**A computational survey of density, minimum direct gap and volume per atom in crystals of three elements**

I calculated the density, minimum direct gap and volume per atom of 10 crystals of three elements with PBE in CP2K and list the results in the table below. The mean atomic mass is taken from the formula of each crystal and does not come from the computations.

| crystal | structure | density (g/cm³) | minimum direct gap (eV) | mean atomic mass (u) | volume per atom (Å³) |
|---|---|---|---|---|---|
| HfTiO4 | P4/mmm | 7.93 | 1.432 | 48.4 | 10.1 |
| Ge3Sn2Te5 | C2/m | 6.14 | 0.217 | 109.3 | 29.6 |
| Zn3HgTe4 | P3m1 | 5.95 | 0.200 | 113.4 | 31.7 |
| PbClF | half-Heusler | 5.92 | 4.104 | 87.2 | 24.5 |
| Sr2PdO3 | Immm | 5.78 | 0.485 | 54.9 | 15.8 |
| MgZn2S3 | I-4m2 | 3.26 | 2.252 | 41.9 | 21.3 |
| Al2AsP | P3m1 | 2.99 | 1.871 | 40.0 | 22.2 |
| CaSnF6 | R-3 | 2.97 | 5.331 | 34.1 | 19.1 |
| Si3SeO8 | C2 | 2.70 | 3.664 | 24.3 | 14.9 |
| K2PdCl6 | Fm-3m | 2.66 | 1.117 | 44.1 | 27.6 |

As a rule, though not without exceptions, the crystals with a larger minimum direct gap are those whose mean atomic mass is lower. An exception: PbClF has a larger minimum direct gap than Al2AsP (4.104 eV against 1.871 eV), yet its mean atomic mass of 87.2 u is higher than the 40.0 u of Al2AsP. Of all entries, CaSnF6 has the largest minimum direct gap (5.331 eV) and Zn3HgTe4 the smallest (0.200 eV).